The table below lists the work function and density of states near the Fermi level of 7 sheets that contain niobium, as calculated with PBEsol in CP2K. The geometries were taken from an earlier relaxation with PBE+D3(BJ).

```
crystal           form  work function (eV)  DOS within 0.2 eV of the Fermi level (states/eV per atom)
NbMoS4        2 layers               6.122                                                       0.49
NbWS4         3 layers               6.041                                                       0.47
NbWMoS6   single layer               5.896                                                       0.37
NbSeS         4 layers               5.757                                                       0.86
TaNbPdS6  single layer               5.671                                                       0.16
NbWSe2S2  single layer               5.572                                                       0.41
NbSe2     single layer               5.544                                                       0.87
```

- The work function ranges from 5.544 eV for NbSe2 to 6.122 eV for NbMoS4.
- Within this set of crystals, the work function shows no evident dependence on the density of states near the Fermi level.
- Averaged over the 3 crystals that contain selenium, the work function is 5.624 eV. For the others, the average is 5.933 eV.